The table lists the density of states near the Fermi level and maximum atomic spin moment of 8 crystals of two elements, calculated at the vdW-DF-cx level with SIESTA. The crystal structures entering these calculations had been optimized with PBE.

| crystal | DOS within 0.2 eV of the Fermi level (states/eV per atom) | max. spin moment of an atom (μB) |
|---|---|---|
| CoCu (WC type) | 1.098 | 1.62 |
| Co3Cu2 (Immm) | 1.063 | 1.59 |
| FeNi (P2/m) | 0.822 | 2.66 |
| CrO2 (P4_2/mnm) | 0.234 | 2.05 |
| CoPd (C2/m) | 1.218 | 1.88 |
| Fe3Ni2 (Immm) | 0.867 | 2.60 |
| CoRu2 (CdI2 type) | 1.462 | 1.04 |
| V2O3 (R-3c) | 0.955 | 1.20 |

In general, the maximum atomic spin moment is smaller where the density of states near the Fermi level is higher, although the relation is not strict. A counterexample is given by CoPd and V2O3. With a density of states near the Fermi level of 1.218 states/eV per atom, CoPd exceeds V2O3 (0.955 states/eV per atom) in this respect, but its maximum atomic spin moment, 1.88 μB, is larger than the 1.20 μB found for V2O3.

Averaged over the 4 crystals that contain cobalt, the density of states near the Fermi level is 1.210 states/eV per atom. The other crystals average 0.720 states/eV per atom. The highest density of states near the Fermi level in the table, 1.462 states/eV per atom, belongs to CoRu2, and the lowest, 0.234 states/eV per atom, to CrO2.